## The mean nearest-neighbour distance and density of states near the Fermi level of crystals that contain niobium

The table below lists the mean nearest-neighbour distance and density of states near the Fermi level of 9 crystals that contain niobium, as calculated with r2SCAN in VASP 6.6.1.

| crystal | mean nearest-neighbour distance (Å) | DOS within 0.2 eV of the Fermi level (states/eV per atom) |
|---|---|---|
| TaNb4N5 (Cm) | 2.225 | 0.07 |
| Ta3Nb3Al2 (Pmm2) | 2.625 | 1.29 |
| Ta2Nb4CN2 (C2) | 2.165 | 0.30 |
| Nb2V2CN3 (Imm2) | 2.117 | 0.50 |
| Nb3MoO6 (R3) | 2.091 | 0.65 |
| TaNbCo3Ru3 (P-4m2) | 2.625 | 1.03 |
| NbNi3 (Pmmn) | 2.505 | 0.62 |
| TaNbS5 (Pm) | 2.381 | 0.54 |
| TaNbCo6 (P4/mmm) | 2.546 | 0.72 |

Crystals with a higher density of states near the Fermi level tended to have a larger mean nearest-neighbour distance as well. Compared with TaNb4N5, Nb3MoO6 had a higher density of states near the Fermi level, 0.65 states/eV per atom against 0.07 states/eV per atom, and yet a smaller mean nearest-neighbour distance, 2.091 Å against 2.225 Å, contrary to the tendency.